## Calculated maximum atomic spin moment and gap between filled and empty levels of nitrogen vacancies

Here we collect 12 nitrogen vacancies. For each one the table gives the maximum atomic spin moment and gap between filled and empty levels, calculated with r2SCAN using the unnamed code. Structure relaxation was done beforehand, using PBEsol.

| crystal | crystal structure | defect | max. spin moment of an atom (μB) | gap between filled and empty levels (eV) |
|---|---|---|---|---|
| MgSiN2 | Pna2_1 | N vacancy (site 1 of 2), cell of 31 atoms | 0.07 | 0.993 |
| Al2GaN3 | Cmc2_1 | N vacancy (site 2 of 3), cell of 47 atoms | 0.07 | 0.790 |
| TaNbAl2N4O2 | P1 | N vacancy (site 1 of 4), cell of 29 atoms | 0.14 | 0.640 |
| TiSiN2O | Cc | N vacancy (next to 2 Si and 1 Ti), cell of 29 atoms | 0.29 | 0.588 |
| AlN | – | N vacancy, sheet, cell of 31 atoms | 0.01 | 0.564 |
| ZrHf2Si3N8 | P1 | N vacancy (site 8 of 8), cell of 27 atoms | 0.10 | 0.331 |
| GaAlN2 | P-4m2 | N vacancy, cell of 31 atoms | 0.07 | 0.242 |
| ZrHf2Sn3N8 | P1 | N vacancy (site 5 of 8), cell of 27 atoms | 0.10 | 0.109 |
| Ge3Sn3N8 | C2 | N vacancy (site 3 of 4), cell of 27 atoms | 0.09 | 0.068 |
| Al3GaIn2N6 | Cm | N vacancy (next to 3 Al and 1 Ga), cell of 35 atoms | 0.06 | 0.000 |
| Si3N4 | I-43d | N vacancy, cell of 27 atoms | 0.05 | 0.000 |
| Si2Ge3SnN8 | Pm | N vacancy (site 2 of 8), cell of 27 atoms | 0.08 | 0.000 |

Averaged over the 3 crystals that contain tin, the gap between filled and empty levels is 0.059 eV, compared with 0.461 eV for the rest. In this table there is no clear relation between gap between filled and empty levels and maximum atomic spin moment.